Ionisation energy, minimum direct gap, energy above the bulk and electron affinity across sheets that contain sulfur

So we have 9 sheets that contain sulfur. For each, the table shows the ionisation energy, minimum direct gap, energy above the bulk and electron affinity, calculated with rVV10. The code was the unnamed code.

| crystal | form | ionisation energy (eV) | minimum direct gap (eV) | energy above the bulk (J/m²) | electron affinity (eV) |
|---|---|---|---|---|---|
| Bi4Sb2Te8S | 2 layers | 5.188 | 0.46 | 0.411 | 4.796 |
| Nb2Sn3S10 | 2 layers | 6.152 | 0.49 | 0.401 | 5.769 |
| HfSn3S8 | 3 layers | 6.721 | 0.74 | 0.378 | 6.079 |
| ZrSnS4 | single layer | 6.723 | 0.75 | 0.352 | 6.472 |
| In2SeS | 2 layers | 5.817 | 0.94 | 0.321 | 4.929 |
| AgBP2S6 | single layer | 5.825 | 1.24 | 0.285 | 4.596 |
| PtGeSe2S2 | single layer | 6.064 | 1.28 | 0.434 | 4.949 |
| GaS | 3 layers | 5.879 | 1.41 | 0.322 | 4.482 |
| W2MoS6 | single layer | 5.938 | 1.69 | 0.453 | 4.246 |

Sort by the energy above the bulk and look at the ionisation energy. It jumps around. No clear relation.